## Basal-plane lattice thermal conductivity at 300 K, Poisson's ratio and Debye temperature of crystals of three elements

For 13 crystals of three elements, the table reports the basal-plane lattice thermal conductivity at 300 K, Poisson's ratio and Debye temperature. These are calculated values: UPET was used with PET-MAD-S 1.6 throughout.

| crystal | structure | basal-plane lattice thermal conductivity at 300 K (W/(m K)) | Poisson's ratio | elastic Debye temperature (K) |
|---|---|---|---|---|
| ScAl5N6 | P3m1 | 125.7 | 0.291 | 775.0 |
| ScAlN2 | P-4m2 | 101.4 | 0.320 | 650.9 |
| ScInN2 | P-4m2 | 71.5 | 0.338 | 417.6 |
| MgGeN2 | P3m1 | 60.3 | 0.246 | 634.6 |
| AlInP2 | R3m | 41.4 | 0.283 | 366.6 |
| Zr2N2O | I4/mmm | 23.4 | 0.375 | 389.5 |
| MgZnSe2 | P3m1 | 15.6 | 0.320 | 260.5 |
| AlInBi2 | R3m | 10.8 | 0.277 | 181.5 |
| YAl2N3 | P-3m1 | 7.9 | 0.232 | 792.4 |
| GaCuSe2 | I-42d | 6.1 | 0.309 | 267.3 |
| CaHgF4 | P4/nmm | 2.7 | 0.352 | 306.2 |
| RbSnAs | P6_3mc | 2.5 | 0.254 | 187.6 |
| Al2HgTe4 | I-4 | 2.0 | 0.256 | 184.8 |

Of all crystals in the table, ScAl5N6 has the highest basal-plane lattice thermal conductivity at 300 K (125.7 W/(m K)) and Al2HgTe4 the lowest (2.0 W/(m K)). As a general tendency, the Debye temperature is higher where the basal-plane lattice thermal conductivity at 300 K is higher.

Not every pair follows the trend. ScInN2, whose basal-plane lattice thermal conductivity at 300 K is higher than that of YAl2N3 (71.5 W/(m K) versus 7.9 W/(m K)), has a Debye temperature of 417.6 K, which is lower than the 792.4 K found for YAl2N3. AlInBi2 and CaHgF4 also go against the tendency. Of the two, AlInBi2 has the higher basal-plane lattice thermal conductivity at 300 K (10.8 W/(m K) versus 2.7 W/(m K)), and still its Debye temperature is lower, with 181.5 K for AlInBi2 against 306.2 K for CaHgF4. If the table is split into the 3 crystals that contain scandium and the rest, the mean basal-plane lattice thermal conductivity at 300 K is 99.5 W/(m K) for the first group and 17.3 W/(m K) for the second.